Calculated change in volume per atom and distance to the site's neighbours for point defects in crystals that contain ruthenium

We ran PET-OMat-S calculations in UPET on 18 point defects in crystals that contain ruthenium, and the table shows the resulting change in volume per atom and distance to the site's neighbours.

```
crystal,crystal structure,defect,change in volume (%),mean distance to neighbours (Å)
Co3RuSi4,R3,6.25% Bi,4.138,2.7460
RuO2,rutile,12.5% Cd,3.820,2.2057
Al3Ru2,I4/mmm,"Pb-doped, cell of 25 atoms",3.251,2.8854
YRu2Si2,I4/mmm,"La-doped, cell of 25 atoms",1.345,3.2593
Sr2TiRuO6,I4/m,8.33% F,1.210,2.1147
KRu2BiO6,Imm2,8.33% N,0.436,1.7935
LiRuF6,R-3,"Ir-doped, cell of 32 atoms",0.339,1.9080
Al6Co3NiRu2,Pmmm,"Ga-doped, cell of 24 atoms",0.227,2.6938
TaNbRu6,P4/mmm,"Ir-doped, cell of 32 atoms",0.094,2.7630
TiRuTe,half-Heusler,"Sb-doped, cell of 24 atoms",0.073,2.6711
Al4CoNiRu2,Cmmm,25% Ir,0.001,2.7350
Ru,hcp,4.17% V,-0.234,2.6819
Ba2TaRuO6,Fm-3m,"Mo-doped, cell of 40 atoms",-0.355,2.0062
NbRu3,P4/mmm,"Ni-doped, −1.6% biaxial strain in the (001) plane, cell of 32 atoms",-0.388,2.7140
YRu3B2,P6/mmm,"Ti-doped, cell of 36 atoms",-0.498,3.1754
Al6CoRh3Ru2,Pmmm,16.7% Fe,-0.709,2.5717
RuB2,Pmmn,"Ni-doped, cell of 24 atoms",-1.131,2.1589
CoRu6Mo3,P3m1,16.7% Cr,-1.395,2.6968
```

Co3RuSi4 with 6.25% Bi shows the largest change in volume per atom in this set, 4.138 %, and CoRu6Mo3 with 16.7% Cr the smallest, -1.395 %. In this table the distance to the site's neighbours and the change in volume per atom show no clear relation to each other. A similar distance to the site's neighbours does not guarantee a similar change in volume per atom, as Co3RuSi4 with 6.25% Bi and CoRu6Mo3 with 16.7% Cr show. Their distance to the site's neighbours values are 2.7460 Å and 2.6968 Å, but their change in volume per atom values are 4.138 % and -1.395 %.